Below are volume per atom, formation energy and net spin moment per atom for 14 crystals of four elements. All values come from PBE+U calculations run in VASP.

| crystal | volume per atom (Å³) | formation energy (eV/atom) | net moment per atom (μB) |
|---|---|---|---|
| Sr2NiSi2O7 (P-42_1m) | 14.21 | -2.955 | 0.2 |
| CsRb2Cr2F9 (P6_3/mmc) | 18.33 | -3.089 | 0.0 |
| TiInFeO4 (Imma) | 12.58 | -2.312 | 0.0 |
| Na4Al2CoO6 (Pnnm) | 15.19 | -2.044 | 0.2 |
| Na6CoSi2O8 (P-1) | 13.58 | -2.337 | 0.2 |
| Ba2AlCoF9 (P2_1) | 14.67 | -3.710 | 0.2 |
| Ga2Fe2Bi2O9 (Pbam) | 13.95 | -1.881 | 0.0 |
| Sr3LaFeO6 (R-3c) | 15.35 | -2.935 | 0.0 |
| Cr3CuAg4O8 (P2) | 11.75 | -1.315 | 0.1 |
| VNiOF5 (P3_2) | 13.14 | -2.587 | 0.1 |
| Mn5Cr2SbO12 (C2/m) | 10.68 | -1.982 | 1.3 |
| Fe2NiIrO6 (P-1) | 10.44 | -1.335 | 0.1 |
| KFeNiF5 (Imma) | 15.57 | -2.504 | 0.2 |
| K2LaV2O7 (P2_1/m) | 13.53 | -2.728 | 0.1 |

CsRb2Cr2F9 and Fe2NiIrO6 mark the two ends of the range in volume per atom, with 18.33 Å³ and 10.44 Å³. For most crystals, the higher the formation energy, the smaller the volume per atom. Compare Na4Al2CoO6 and K2LaV2O7. With -2.044 eV/atom, the formation energy of Na4Al2CoO6 is higher than the -2.728 eV/atom of K2LaV2O7, yet its volume per atom, 15.19 Å³, is larger than 13.53 Å³. The mean volume per atom is 13.13 Å³ among the 11 crystals that contain oxygen and 16.19 Å³ among the others.